# Maximum zone-centre phonon frequency without LO shift and Debye temperature for a set of crystals that contain mercury

The table lists the maximum zone-centre phonon frequency without LO shift and Debye temperature of 14 crystals that contain mercury, all calculated with PET-OMAD-S in UPET 0.3.1.

| crystal | structure | max. phonon at Γ, no LO shift (cm⁻¹) | elastic Debye temperature (K) |
|---|---|---|---|
| HgAl2Se4 | spinel | 378.6 | 264.8 |
| Ga2HgS4 | I-4 | 354.6 | 247.9 |
| MgHgS2 | P6_3mc | 371.1 | 203.1 |
| AgHgPS3 | Cc | 440.2 | 199.1 |
| Cd2HgS3 | Imm2 | 287.5 | 191.3 |
| KHgCl3 | cubic perovskite | 239.5 | 169.2 |
| Cd2HgSe3 | I-4m2 | 181.4 | 164.6 |
| Cd2Hg3Se2S3 | R3m | 273.4 | 162.1 |
| Sr2Hg | I4/mmm | 115.3 | 153.9 |
| Mg2HgTe2Se | I-4m2 | 271.3 | 153.4 |
| Hg2SeS | Cm | 258.9 | 144.0 |
| Hg5Te2Se2S | R3m | 242.8 | 134.3 |
| Hg4Te3Se | R3m | 159.8 | 125.0 |
| HgPbTe2 | R-3m | 120.3 | 121.7 |

No crystal in the table had a maximum zone-centre phonon frequency without LO shift above that of AgHgPS3, which was 440.2 cm⁻¹, or below that of Sr2Hg, which was 115.3 cm⁻¹. Crystals with a higher maximum zone-centre phonon frequency without LO shift mostly had a higher Debye temperature as well. One counterexample was Mg2HgTe2Se, whose maximum zone-centre phonon frequency without LO shift of 271.3 cm⁻¹ was higher than that of KHgCl3, at 239.5 cm⁻¹. Its Debye temperature, 153.4 K, was nevertheless lower than the 169.2 K found for KHgCl3. A further exception was found for Hg2SeS and Cd2HgSe3: Hg2SeS had the higher maximum zone-centre phonon frequency without LO shift (258.9 cm⁻¹ against 181.4 cm⁻¹), yet its Debye temperature was lower than that of Cd2HgSe3 (144.0 K against 164.6 K). Splitting the table into the 7 crystals that contain sulfur and the rest gave mean maximum zone-centre phonon frequencies without LO shift of 318.4 cm⁻¹ and 209.5 cm⁻¹.

Some of these crystals exist only on paper, and calculations of this kind could not show whether all of them can be made.